We calculated the minimum optical phonon frequency, density and bulk modulus of 7 crystals of space group Cmmm that contain gold with PET-OMat-S, using UPET 0.3.1, and the results are collected in the table.

```
crystal	min. optical phonon at Γ (cm⁻¹)	density (g/cm³)	bulk modulus (GPa)
MnAu5	56.35	16.5	128.4
Zr2InNiAu	68.82	9.6	121.9
In3Ni2Au	56.27	9.5	95.3
In2CoAu	-37.66	9.9	86.3
Y2MgNiAu	47.57	6.9	69.3
AlIn3Au2	30.51	9.2	66.2
CdAuGe8	45.27	6.8	56.9
```

On the whole, crystals with a higher density also have a higher bulk modulus, though the pattern is not without exceptions. In2CoAu does not fit this tendency: its density is higher than that of Zr2InNiAu (9.9 g/cm³ against 9.6 g/cm³), yet its bulk modulus is lower (86.3 GPa against 121.9 GPa). One point about the table: negative values are the usual way of writing imaginary frequencies, and their presence means the structure is not stable in this form.